We calculated the minimum direct gaps of 7 crystals of space group P3m1 with B3PW91. The runs were done in PySCF 2.15.1. The table shows the results. Before these calculations, the structures were relaxed with PBEsol. Note on the mean atomic mass: it is taken from the formula. It was not calculated.

| crystal | minimum direct gap (eV) | mean atomic mass (u) |
|---|---|---|
| Al2InAs3 | 2.0 | 65.6 |
| Al2InSb3 | 1.8 | 89.0 |
| ZnHgSe2 | 0.9 | 106.0 |
| Al2InP3 | 3.2 | 43.6 |
| ZnCdSe2 | 1.9 | 83.9 |
| Cd3HgTe4 | 1.3 | 131.0 |
| HgPbSe2 | 1.7 | 141.4 |

The minimum direct gap ranges from 0.9 eV for ZnHgSe2 to 3.2 eV for Al2InP3. The minimum direct gap and the mean atomic mass tend to move in opposite directions. A larger minimum direct gap mostly goes with a lower mean atomic mass.

Compare HgPbSe2 and ZnHgSe2. HgPbSe2 has a larger minimum direct gap, 1.7 eV against 0.9 eV. Yet its mean atomic mass is higher, 141.4 u against 106.0 u. Consider Al2InP3 3.2 eV, Al2InAs3 2.0 eV, Al2InSb3 1.8 eV. One element goes down a group from each crystal to the next. The minimum direct gap falls every time.